**Calculated distance to the site's neighbours and change in volume per atom of bismuth-doped crystals**

For each of 7 bismuth-doped crystals, the table records the distance to the site's neighbours and change in volume per atom as calculated with MACE-MPA-0+D3(BJ) in MACE 0.3.16.

\begin{tabular}{lrrrr}
\hline
crystal & crystal structure & defect & mean distance to neighbours (Å) & change in volume (\%) \\
\hline
SiGe5N8 & Pm & Bi-doped, cell of 28 atoms & 2.114 & 4.89 \\
MoS2 & P6\_3/mmc & Bi-doped, +1\% biaxial strain in the (0001) plane, cell of 24 atoms & 2.614 & -0.37 \\
Mo2TeSeS2 & P3m1 & Bi-doped, cell of 24 atoms & 2.849 & 1.58 \\
HfSn3S8 & Cm & Bi-doped, cell of 24 atoms & 2.727 & 1.38 \\
ZnTe & wurtzite & Bi-doped, cell of 36 atoms & 2.670 & 0.22 \\
W2Mo2SeS7 & P3m1 & Bi-doped, cell of 48 atoms & 2.859 & 0.69 \\
Sb2S3 & C2/m & Bi-doped, cell of 30 atoms & 3.009 & 0.84 \\
\hline
\end{tabular}

Within this set, knowing the distance to the site's neighbours of a crystal says little about its change in volume per atom. The change in volume per atom ranges from -0.37 % for Bi-doped MoS2 to 4.89 % for Bi-doped SiGe5N8.